I calculated the density of states near the Fermi level and basal-plane Drude plasma energy of 12 crystals of space group I4/mmm with r2SCAN in the unnamed plane-wave code, and the table below lists the results.

```
crystal   DOS within 0.2 eV of the Fermi level (states/eV per atom)  basal-plane Drude plasma energy (eV)
Ti3Cu2                                                         1.04                                  4.21
Ti2AlCu                                                        1.09                                  5.28
ZrNb2CN2                                                       0.38                                  8.25
Pd2Mo                                                          0.85                                  2.68
ZrTiGe                                                         0.65                                  4.45
TiVGe                                                          0.52                                  3.97
TiTaGe                                                         0.50                                  4.17
TiW2                                                           0.93                                  6.81
BaNi2As2                                                       0.71                                  5.24
Li2YB2C                                                        0.30                                  4.44
TaAu2                                                          0.60                                  4.32
Ti3Pd2                                                         1.08                                  4.09
```

The highest density of states near the Fermi level here belongs to Ti2AlCu, at 1.09 states/eV per atom. At the other end is Li2YB2C, with 0.30 states/eV per atom. There is no clear tendency linking the density of states near the Fermi level to the basal-plane Drude plasma energy among these crystals. Mean density of states near the Fermi level: 0.83 states/eV per atom over the 7 crystals that contain titanium, 0.57 states/eV per atom over the rest. I note that Ti3Cu2 and TiTaGe share nearly the same basal-plane Drude plasma energy (4.21 eV, 4.17 eV) but differ clearly in density of states near the Fermi level (1.04 states/eV per atom, 0.50 states/eV per atom).